### Band gap and volume per atom in a set of crystals that contain lead

The table covers 10 crystals that contain lead. Its columns give the band gap and volume per atom, computed with r2SCAN in VASP 6.6.1. Mean atomic mass comes from the chemical formula alone. No calculation was needed for it.

```
crystal      structure  band gap (eV)  mean atomic mass (u)  volume per atom (Å³)
PbF2            rutile           4.05                  81.7                  20.4
PbO           P6_3/mmc           1.57                 111.6                  20.8
PbO           wurtzite           2.04                 111.6                  21.5
PbS           wurtzite           1.73                 119.6                  32.4
PbSe2           P6_322           0.00                 121.7                  47.4
Pb5Bi2Te2S6      P-3m1           0.97                 126.8                  28.4
PbSe            P4/mmm           0.00                 143.1                  26.8
PbSe          wurtzite           1.48                 143.1                  36.0
PbTe          wurtzite           1.40                 167.4                  43.0
PbTe         CsCl type           0.00                 167.4                  31.7
```

Down one group of the periodic table the band gap falls step by step: PbO (wurtzite) 2.04 eV, PbS 1.73 eV, PbSe (wurtzite) 1.48 eV, PbTe (wurtzite) 1.40 eV. Crystals with a larger band gap tend to have a lower mean atomic mass. The rule is not strict. Compare PbTe (wurtzite) and PbSe2. PbTe (wurtzite) has the larger band gap, 1.40 eV against 0.00 eV. But its mean atomic mass, 167.4 u, is higher than the 121.7 u of PbSe2. The mean band gap is 0.49 eV for the 3 crystals that contain selenium, and 1.68 eV for the rest.